For 9 crystals of space group P4/mmm, maximum zone-centre phonon frequency without LO shift, minimum optical phonon frequency and density were calculated with SevenNet at the SevenNet-0 level, and the results are collected below.

| crystal | max. phonon at Γ, no LO shift (cm⁻¹) | min. optical phonon at Γ (cm⁻¹) | density (g/cm³) |
|---|---|---|---|
| Ca2TiSbO6 | 578 | -132 | 4.4 |
| HfTa3O8 | 567 | -138 | 11.1 |
| Ca2ScTaO6 | 809 | -141 | 5.1 |
| ZrSn3O6 | 738 | -180 | 6.3 |
| CsLaSi2O6 | 636 | -325 | 6.5 |
| SmY2ClO4 | 524 | -78 | 5.0 |
| HfNbPb2O6 | 606 | -81 | 9.2 |
| Al2PtIr | 388 | 37 | 12.9 |
| Mn6SiSnC2 | 624 | -115 | 7.5 |

Ranked by minimum optical phonon frequency, Al2PtIr stands at the top with 37 cm⁻¹ and CsLaSi2O6 at the bottom with -325 cm⁻¹. Looking across the table, maximum zone-centre phonon frequency without LO shift tends to fall as minimum optical phonon frequency rises, although the trend is not strict. Against this trend, Ca2ScTaO6 has a higher minimum optical phonon frequency than CsLaSi2O6 (-141 cm⁻¹ and -325 cm⁻¹), but its maximum zone-centre phonon frequency without LO shift of 809 cm⁻¹ is higher than the 636 cm⁻¹ of CsLaSi2O6. One more exception appears for HfNbPb2O6 and HfTa3O8. Even though HfNbPb2O6 has the higher minimum optical phonon frequency, -81 cm⁻¹ versus -138 cm⁻¹ for HfTa3O8, the maximum zone-centre phonon frequency without LO shift of HfNbPb2O6 is higher, with 606 cm⁻¹ versus 567 cm⁻¹.

For the phonon frequencies listed here, any negative value denotes an imaginary frequency. Such a value means the structure, as set up, is not stable. Some of these crystals exist only on paper, and calculations like these do not tell whether all of them can be made.